# Calculated band gap, electron affinity and ionisation energy for single layers

This entry records band gap, electron affinity and ionisation energy for 10 single layers. None of the values are measured: each comes from a PBE0@PBE calculation in GPAW 26.7.0. The crystal structures had been relaxed beforehand with PBE.

| crystal | band gap (eV) | electron affinity (eV) | ionisation energy (eV) |
|---|---|---|---|
| MoTe2 | 2.177 | 3.15 | 5.328 |
| MoSe2 | 2.596 | 3.22 | 5.815 |
| ZnO | 3.186 | 2.97 | 6.155 |
| Bi4Te2Se3S | 1.868 | 4.48 | 6.349 |
| MoS2 | 2.833 | 3.62 | 6.458 |
| GaSe | 3.262 | 3.41 | 6.672 |
| AlSe | 3.397 | 3.31 | 6.709 |
| Ga3Se2S | 3.446 | 3.35 | 6.795 |
| SnSe2 | 2.092 | 4.80 | 6.889 |
| ZnGeBr6 | 3.247 | 5.03 | 8.281 |

Taken across the table, the crystals with the higher ionisation energy mostly show the larger electron affinity too. It does not hold for AlSe against Bi4Te2Se3S: ionisation energy 6.709 eV against 6.349 eV, but electron affinity 3.31 eV against 4.48 eV, so the electron affinity of AlSe is smaller. Ionisation energy runs from 5.328 eV for MoTe2 up to 8.281 eV for ZnGeBr6. Taking only the 3 crystals that contain molybdenum gives a mean ionisation energy of 5.867 eV. The rest of the table gives 6.836 eV. Although the ionisation energy of Ga3Se2S (6.795 eV) is close to that of SnSe2 (6.889 eV), the electron affinity is quite different, 3.35 eV for Ga3Se2S and 4.80 eV for SnSe2.